Each row is one of 12 crystals of two elements. The columns give the formation energy and maximum zone-centre phonon frequency without LO shift. These are calculated values (PET-OMAD-S, UPET).

| crystal | formation energy (eV/atom) | max. phonon at Γ, no LO shift (cm⁻¹) |
|---|---|---|
| CuIr (WC type) | 0.10 | 246.32 |
| Al7Sn (P4/mmm) | 0.07 | 289.33 |
| AgPt3 (Cu3Au type) | 0.03 | 202.55 |
| Ge11Sn (Cm) | 0.02 | 277.63 |
| AuBi4 (Ccce) | 0.01 | 93.22 |
| NbMo5 (Cmmm) | -0.05 | 260.42 |
| MgAg (R-3m) | -0.11 | 232.59 |
| Li2Cd5 (P4/mbm) | -0.13 | 313.38 |
| Mg3P (Cu3Au type) | -0.16 | 318.90 |
| YCu (CsCl type) | -0.23 | 144.94 |
| TaRh (P4/mmm) | -0.48 | 193.19 |
| SrCl2 (Pnnm) | -2.50 | 230.42 |

The formation energy is highest for CuIr (0.10 eV/atom) and lowest for SrCl2 (-2.50 eV/atom). We find no clear link between formation energy and maximum zone-centre phonon frequency without LO shift in this data.